Mean nearest-neighbour distance and band gap of crystals that contain tin

The table lists the mean nearest-neighbour distance and band gap of 12 crystals that contain tin. All values were calculated with PBEsol+U in VASP 6.6.1.

```
crystal	mean nearest-neighbour distance (Å)	band gap (eV)
TiSnPb2O6 (I4mm)	2.09	2.4
Ca2TiSnO6 (P4/mmm)	2.11	2.4
TiSnPb2O6 (P4/mmm)	2.14	2.3
TiSnPb2O6 (Pm)	2.06	2.2
Ba2TiSnO6 (Amm2)	2.16	2.0
HfSn3O8 (Cmmm)	2.07	1.8
SnO2 (P4_2/mnm)	2.07	0.9
GeSn3O8 (P2/m)	2.00	0.8
ZnSnAsP (I2_12_12_1)	2.42	0.5
CdCu2SnO4 (C2/m)	1.90	0.5
Cu2ZnSnSe4 (I-4)	2.42	0.2
ZnSnSeC (I2_12_12_1)	2.18	0.0
```

The mean nearest-neighbour distance and the band gap showed no clear relation in this table. The mean band gap was 2.3 eV for the 5 crystals that contain titanium and 0.7 eV for the rest.